Here are 13 crystals of space group P-3m1 together with their formation energy, mean nearest-neighbour distance and density. These values are calculated, not measured: the method is PBEsol, and the program is VASP. One column is different: the mean atomic mass is simply taken from the formula of each crystal.

| crystal | formation energy (eV/atom) | mean atomic mass (u) | mean nearest-neighbour distance (Å) | density (g/cm³) |
|---|---|---|---|---|
| Sc3AgIr2 | -0.78 | 104.53 | 2.79 | 10.15 |
| Ta2CrC3 | -0.39 | 74.99 | 2.15 | 12.24 |
| Co6Ag | 0.16 | 65.92 | 2.42 | 9.66 |
| NaCu4Se4 | -0.30 | 65.90 | 2.44 | 5.81 |
| CaAg2S2 | -0.90 | 63.99 | 2.63 | 5.36 |
| Ga2Ni9Ge | -0.33 | 61.69 | 2.49 | 9.33 |
| LuAlO3 | -3.09 | 49.99 | 2.06 | 7.88 |
| YScInN3 | -1.24 | 48.45 | 2.31 | 6.35 |
| Mn2NiO3 | -1.00 | 36.09 | 2.12 | 6.12 |
| YAlN2 | -1.38 | 35.98 | 2.23 | 5.29 |
| YAl2InO6 | -2.86 | 35.37 | 1.93 | 5.20 |
| LiCdB2 | 0.22 | 35.24 | 2.01 | 4.84 |
| Ca2NCl | -1.61 | 32.40 | 2.55 | 2.88 |

In most rows, the density is higher when the mean atomic mass is higher. This is a tendency rather than a strict rule. An exception appears with NaCu4Se4 and LuAlO3. Although NaCu4Se4 has the higher mean atomic mass (65.90 u against 49.99 u), its density of 5.81 g/cm³ is lower than the 7.88 g/cm³ of LuAlO3. Although its atoms are heavier, NaCu4Se4 is the less dense of the two, because they take up more room: 18.84 Å³ per atom against 10.54 Å³ for LuAlO3. Co6Ag and NaCu4Se4 are close in mean atomic mass (65.92 u and 65.90 u) and still differ clearly in density (9.66 g/cm³ and 5.81 g/cm³).